**A comparison of estimated Vickers hardness, transverse speed of sound, elastic constant C11 and bulk modulus for elemental crystals**

In the following table I have gathered the estimated Vickers hardness, transverse speed of sound, elastic constant C11 and bulk modulus of 6 elemental crystals, which were obtained from PET-OMat-S calculations carried out in UPET.

| crystal | structure | estimated Vickers hardness (GPa) | transverse speed of sound (km/s) | C11 (GPa) | bulk modulus (GPa) |
|---|---|---|---|---|---|
| C | diamond | 74.47 | 11.88 | 1000.2 | 424.31 |
| Si | Ia-3 | 7.69 | 4.49 | 155.1 | 82.45 |
| Si | diamond | 9.03 | 5.11 | 146.7 | 86.41 |
| Ge | diamond | 6.33 | 2.89 | 95.9 | 55.53 |
| C | R-3 | 71.21 | 11.58 | 1057.9 | 351.92 |
| Sn | diamond | 2.65 | 1.81 | 48.7 | 33.85 |

Sorting the table by transverse speed of sound gives the same order of crystals as sorting it by estimated Vickers hardness, and this holds for every crystal.